Table of elastic constant C11, effective electron mass and Young's modulus, crystals of space group R3m

The table lists the elastic constant C11, effective electron mass and Young's modulus of 7 crystals of space group R3m. All values were calculated with r2SCAN+D3(BJ) in VASP 6.6.1.

```
crystal  C11 (GPa)  electron mass (mₑ)  Young's modulus (GPa)
GaInSe2       83.5                0.13                   49.4
BiSbSe3       88.7                0.14                   53.9
BiSbTe3       73.8                0.12                   49.0
GaInS2       100.7                0.20                   58.2
WS2          258.9                0.57                  106.8
In2TeSe       62.5                0.10                   35.0
Al2TeSe       87.6                0.44                   41.5
```

The effective electron mass is largest for WS2 and smallest for In2TeSe. The two values are 0.57 mₑ and 0.10 mₑ. A larger effective electron mass usually goes with a higher elastic constant C11 in this table.

Al2TeSe goes against this. Its effective electron mass is larger than that of BiSbSe3 (0.44 mₑ against 0.14 mₑ). Yet its elastic constant C11 is lower (87.6 GPa against 88.7 GPa). The 3 crystals that contain indium have a mean effective electron mass of 0.14 mₑ. The rest average 0.32 mₑ.